**A table of maximum gap near the Fermi level and change in volume per atom for point defects in crystals that contain tellurium**

Here are 11 point defects in crystals that contain tellurium, each with its maximum gap near the Fermi level and change in volume per atom as calculated with r2SCAN+D3(BJ) in VASP 6.6.1.

| crystal | crystal structure | defect | max. gap near the Fermi level (eV) | change in volume (%) |
|---|---|---|---|---|
| ZnSnTe2 | R3m | Hg-doped, cell of 28 atoms | 0.468 | 1.4 |
| WTeSe | P-6m2 | Nb-doped, cell of 24 atoms | 0.340 | 1.1 |
| Bi2Te3 | R-3m | I-doped, cell of 35 atoms | 0.731 | 1.0 |
| Ga8Te3Se5 | P3m1 | 6.67% Sb | 0.496 | 0.5 |
| W4TeSe4S3 | P3m1 | As-doped, cell of 36 atoms | 0.245 | -0.3 |
| InSiTe3 | P-31m | Cd-doped, cell of 30 atoms | 0.586 | -0.7 |
| Mo2TeSe3 | P-6m2 | Br-doped, cell of 36 atoms | 0.570 | -1.0 |
| W2TeSe2S | P3m1 | P-doped, cell of 24 atoms | 0.350 | -1.1 |
| Sb4Te5Se | P2/m | P-doped, cell of 40 atoms | 0.215 | -2.0 |
| Sb2Te3 | R-3m | 12.5% Mg | 0.623 | -2.7 |
| BiSbTe2Se | Pm | 12.5% As | 0.252 | -4.2 |

The range of change in volume per atom runs from -4.2 % for BiSbTe2Se with 12.5% As up to 1.4 % for Hg-doped ZnSnTe2. Knowing the maximum gap near the Fermi level of a crystal in this table says little about its change in volume per atom. Averaged over the 3 crystals that contain antimony, the change in volume per atom is -3.0 %. For the others it is 0.1 %.